A table of change in volume per atom and distance to the site's neighbours for point defects in crystals that contain selenium

The table below gives the change in volume per atom and distance to the site's neighbours for 8 point defects in crystals that contain selenium. All numbers come from CHGNet 0.3.0+D3(BJ) calculations run in the chgnet package.

| crystal | crystal structure | defect | change in volume (%) | mean distance to neighbours (Å) |
|---|---|---|---|---|
| BaAgSeF | P4/nmm | Rb-doped, cell of 32 atoms | 1.0 | 2.766 |
| GaIn3Se4 | P3m1 | Sn-doped, cell of 32 atoms | 1.4 | 2.755 |
| WMo3Se8 | P-6m2 | Sn-doped, cell of 36 atoms | 1.8 | 2.693 |
| SnSeS | P3m1 | 6.67% P | 0.0 | 2.584 |
| WSeS | Cm | 25% As | -1.1 | 2.546 |
| Cd2HgSeS2 | P3m1 | P-doped, cell of 36 atoms | 0.1 | 2.501 |
| Hg3AsSe4I | P6_3mc | S-doped, cell of 36 atoms | -0.4 | 2.494 |
| WMoSe4 | P-6m2 | P-doped, cell of 24 atoms | -0.6 | 2.445 |

The change in volume per atom ranges from -1.1 % for WSeS with 25% As to 1.8 % for Sn-doped WMo3Se8. The change in volume per atom and the distance to the site's neighbours seem to rise together. There may be exceptions to this.

The trend does not hold for Sn-doped WMo3Se8 and Rb-doped BaAgSeF. Sn-doped WMo3Se8 has a change in volume per atom of 1.8 %, while Rb-doped BaAgSeF has 1.0 %. However, Sn-doped WMo3Se8 has a distance to the site's neighbours of 2.693 Å, which is smaller than the 2.766 Å of Rb-doped BaAgSeF. S-doped Hg3AsSe4I and WSeS with 25% As also do not follow the tendency. Of the two, S-doped Hg3AsSe4I has the larger change in volume per atom, -0.4 % compared with -1.1 %. Its distance to the site's neighbours, however, is smaller. It is 2.494 Å for S-doped Hg3AsSe4I and 2.546 Å for WSeS with 25% As. A mean change in volume per atom of -0.3 % is found for the 3 crystals that contain sulfur. The remaining crystals give a mean of 0.6 %.